Computed values for films with (11-20) faces: ionisation energy, electron affinity and band gap

The following table contains the ionisation energy, electron affinity and band gap of 13 films with (11-20) faces. None of the values are measured. They were obtained from calculations with PBE0@PBE in GPAW. The atomic positions and cell shapes were optimized in advance with another method, r2SCAN.

| crystal | crystal structure | film | ionisation energy (eV) | electron affinity (eV) | band gap (eV) |
|---|---|---|---|---|---|
| Al2InP3(11-20) | P3m1 | 6.0 Å | 6.4 | 4.3 | 2.01 |
| Cd2HgS3(11-20) | P3m1 | 4.1 Å | 6.8 | 3.5 | 3.36 |
| NaInSe2(11-20) | R-3m | 9.9 Å | 5.9 | 3.4 | 2.56 |
| CdTe(11-20) | wurtzite | 9.2 Å | 6.2 | 3.3 | 2.97 |
| Al2SbP(11-20) | R3m | 4.1 Å | 6.3 | 3.1 | 3.24 |
| Al2GaAs3(11-20) | P3m1 | 4.0 Å | 6.3 | 3.0 | 3.25 |
| ZnCdTe2(11-20) | P3m1 | 8.8 Å | 6.2 | 3.0 | 3.19 |
| CaCd2P2(11-20) | P-3m1 | 4.3 Å | 5.4 | 3.0 | 2.43 |
| NaNbO3(11-20) | R3c | 11.0 Å | 8.0 | 2.9 | 5.19 |
| NaSnP(11-20) | P6_3mc | 3.9 Å | 4.5 | 2.5 | 2.07 |
| KInS2(11-20) | R-3m | 5.9 Å | 5.7 | 2.2 | 3.44 |
| KNO3(11-20) | R3m | 5.5 Å | 8.0 | 1.6 | 6.34 |
| Cs2PtC2(11-20) | P-3m1 | 5.8 Å | 2.2 | 0.4 | 1.84 |

A larger band gap usually goes together with a higher ionisation energy in this table. The comparison of KInS2(11-20) with Al2InP3(11-20) runs against this pattern. Although KInS2(11-20) has a larger band gap (3.44 eV versus 2.01 eV), its ionisation energy of 5.7 eV is lower than that of Al2InP3(11-20) (6.4 eV).